### Crystals that contain sulfur compared by density and Debye temperature

This memo covers 11 crystals that contain sulfur. Their density and Debye temperature come from SevenNet-l3i5 calculations run in SevenNet 0.13.0 and are given in the table that follows.

| crystal | structure | density (g/cm³) | elastic Debye temperature (K) |
|---|---|---|---|
| Zn2GaAgS4 | Pmn2_1 | 4.28 | 280 |
| AlInS3 | P6_3/mmc | 3.72 | 331 |
| MgPbSeS | R3m | 5.91 | 243 |
| Ge2TeS3 | R-3m | 4.54 | 230 |
| GaHgSbS | R3m | 6.16 | 178 |
| NbSF2 | P4/mmm | 3.32 | 419 |
| CdPbSeS | P4/mmm | 6.97 | 220 |
| AlGaAg2S4 | I-4 | 4.17 | 248 |
| LaFeS3 | cubic perovskite | 5.21 | 292 |
| Mg2Hg3S5 | Imm2 | 5.28 | 192 |
| ZrGe2S2O4 | P1 | 3.65 | 303 |

Of the crystals listed, CdPbSeS has the highest density (6.97 g/cm³) and NbSF2 has the lowest density (3.32 g/cm³). The table shows an inverse tendency between density and Debye temperature. A higher density mostly comes with a lower Debye temperature. LaFeS3 and AlGaAg2S4 go against this tendency. The density of LaFeS3 (5.21 g/cm³) is higher than that of AlGaAg2S4 (4.17 g/cm³), yet its Debye temperature (292 K) is higher than the Debye temperature of AlGaAg2S4 (248 K). Although the density of LaFeS3 (5.21 g/cm³) almost matches that of Mg2Hg3S5 (5.28 g/cm³), the Debye temperature does not: 292 K against 192 K. The calculations cover structures regardless of whether they can be made. Some of these crystals exist only on paper.